Calculated gap between filled and empty levels and change in volume per atom of cobalt-doped crystals that contain nitrogen

The table below lists the calculated gap between filled and empty levels and change in volume per atom of 6 cobalt-doped crystals that contain nitrogen, obtained with PBEsol in the unnamed plane-wave code.

| crystal | crystal structure | defect | gap between filled and empty levels (eV) | change in volume (%) |
|---|---|---|---|---|
| CuBC4N4 | P-43m | Co-doped, cell of 40 atoms | 0.000 | -0.528 |
| GaN | zinc blende | Co-doped, cell of 32 atoms | 0.000 | -0.208 |
| AlN | zinc blende | Co-doped, cell of 54 atoms | 0.000 | 0.160 |
| SiN2 | Pa-3 | Co-doped, cell of 48 atoms | 0.192 | 0.290 |
| CuPN2 | I-42d | Co-doped, cell of 32 atoms | 0.028 | 1.302 |
| Si2N2O | Cmc2_1 | Co-doped, cell of 40 atoms | 0.258 | 1.473 |

Of all entries, Co-doped Si2N2O shows the largest change in volume per atom (1.473 %), while Co-doped CuBC4N4 shows the smallest (-0.528 %). As a rule, though not without exceptions, a larger gap between filled and empty levels goes together with a larger change in volume per atom in this table. Compare Co-doped SiN2 with Co-doped CuPN2. With 0.192 eV against 0.028 eV, Co-doped SiN2 has the larger gap between filled and empty levels, and still its change in volume per atom is smaller: 0.290 % against 1.302 %.